Each of the 9 films that contain iron in the table was calculated with PBE using Quantum ESPRESSO, and the columns give their work function and mean nearest-neighbour distance.

```
crystal        crystal structure                     film  work function (eV)  mean nearest-neighbour distance (Å)
Fe3Pd(111)            Cu3Au type                    4.3 Å                4.66                               2.5816
FeSb(11-20)            NiAs type                    6.0 Å                4.44                               2.5687
FeRh(110)              CsCl type                    6.4 Å                4.81                               2.5666
FeCoPt2(110)                Pmmm                    4.4 Å                5.20                               2.5644
Fe2W3(110)                     –  11 Å, Fe at the surface                4.18                               2.5595
Fe3Co2Pd(100)               Cmmm                    8.0 Å                4.71                               2.4722
MnFeCo2(010)                Immm                    8.1 Å                4.78                               2.4239
FeCo3(110)                P4/mmm                    3.5 Å                4.56                               2.3902
FeCoB2(100)               Pmn2_1                    9.0 Å                4.98                               1.9325
```

No clear trend links the work function to the mean nearest-neighbour distance among the entries listed. Of the crystals listed, Fe3Pd(111) has the largest mean nearest-neighbour distance, 2.5816 Å, and FeCoB2(100) the smallest, 1.9325 Å.